## Aluminium vacancies, computed outward shift of the neighbours, maximum shift of a host atom and defect formation energy

Below are 16 aluminium vacancies. For each, outward shift of the neighbours, maximum shift of a host atom and defect formation energy were calculated with PBEsol, using VASP.

```
crystal     crystal structure                                                                  defect  mean outward shift of neighbours (Å)  max. shift of a host atom (Å)  defect formation energy (eV)
AlGaInN3                 P3m1                              Al vacancy (site 2 of 2), cell of 35 atoms                                  0.36                            0.5                         8.814
AlGaPN                   Pmm2                                            Al vacancy, cell of 31 atoms                                  0.32                            0.6                         3.632
Al3Ga2InN6               P3m1                              Al vacancy (site 3 of 3), cell of 35 atoms                                  0.30                            0.3                         9.030
Al5GaN6                  P3m1                              Al vacancy (site 5 of 5), cell of 47 atoms                                  0.23                            0.2                         9.498
Al2CuO4                  Imma                              Al vacancy (4-fold site), cell of 27 atoms                                  0.20                            0.3                         8.328
Sc2Al2InN5               R-3m                                            Al vacancy, cell of 39 atoms                                  0.12                            0.1                         7.685
GaAlN2                   R-3m                                            Al vacancy, cell of 31 atoms                                  0.10                            0.1                         7.401
AlCo                CsCl type                                            Al vacancy, cell of 31 atoms                                 −0.01                            0.0                         3.403
Al2Ru                  I4/mmm                                            Al vacancy, cell of 26 atoms                                 −0.02                            0.2                         2.817
MgAl3                    Cmmm                    Al vacancy (next to 8 Al and 4 Mg), cell of 31 atoms                                 −0.02                            0.1                         1.039
Al5Ag2                   R-3m                              Al vacancy (site 2 of 3), cell of 27 atoms                                 −0.03                            0.1                         0.706
TiTaAl6                  Cmmm                              Al vacancy (site 2 of 3), cell of 31 atoms                                 −0.05                            0.2                         2.779
Al3In3AsP5               P3m1                              Al vacancy (site 2 of 3), cell of 35 atoms                                 −0.05                            0.5                         4.733
Al5CuMo2               P4/mmm              Al vacancy (next to 6 Al, 2 Cu and 4 Mo), cell of 31 atoms                                 −0.05                            0.2                         3.092
Al2SbP                    R3m                     Al vacancy (next to 3 P and 1 Sb), cell of 27 atoms                                 −0.14                            0.6                         2.966
AlSb                 wurtzite  Al vacancy, +0.8% biaxial strain in the (0001) plane, cell of 35 atoms                                 −0.26                            0.4                         2.519
```

A higher defect formation energy mostly goes with a larger outward shift of the neighbours. The Al vacancy in Al2SbP does not follow this. Its defect formation energy is higher than that of the Al vacancy in MgAl3, 2.966 eV against 1.039 eV. Yet its outward shift of the neighbours is smaller: −0.14 Å against −0.02 Å. Split the table by whether the crystals contain nitrogen. The 6 that do have a mean defect formation energy of 7.677 eV. The others have a mean of 3.238 eV.